### Crystals that contain oxygen: calculated formation energy, Debye temperature and elastic constant C12

This table reports calculated formation energy, Debye temperature and elastic constant C12 for 9 crystals that contain oxygen. The calculations used SevenNet-l3i5 in SevenNet. The column for mean atomic mass is derived from the formula and does not depend on the calculations.

| crystal | formation energy (eV/atom) | mean atomic mass (u) | elastic Debye temperature (K) | C12 (GPa) |
|---|---|---|---|---|
| Lu6AlGaO12 (R-3) | −3.38 | 67 | 409.22 | 105 |
| LaAl2BiO6 (P4/mmm) | −2.66 | 50 | 571.31 | 158 |
| YAlGa2O6 (R3) | −2.48 | 35 | 530.67 | 151 |
| LiTa2AuO6 (R3) | −2.19 | 66 | 347.82 | 70 |
| BaGeO3 (cubic perovskite) | −2.07 | 52 | 544.28 | 96 |
| AlGaIn2O6 (P-6m2) | −1.99 | 42 | 522.93 | 137 |
| Ga2InBiO6 (P-3m1) | −1.56 | 56 | 397.52 | 120 |
| CdBiO3 (R3) | −1.02 | 74 | 262.34 | 99 |
| InIrO4 (I4_1md) | −0.98 | 62 | 370.22 | 54 |

Crystals with a higher mean atomic mass tend to have a lower Debye temperature. Lu6AlGaO12 and InIrO4 depart from this tendency. Lu6AlGaO12 has the higher mean atomic mass (67 u against 62 u), yet its Debye temperature (409.22 K) is higher than that of InIrO4 (370.22 K). The 4 crystals that contain aluminium have a mean Debye temperature of 508.53 K, the others one of 384.44 K.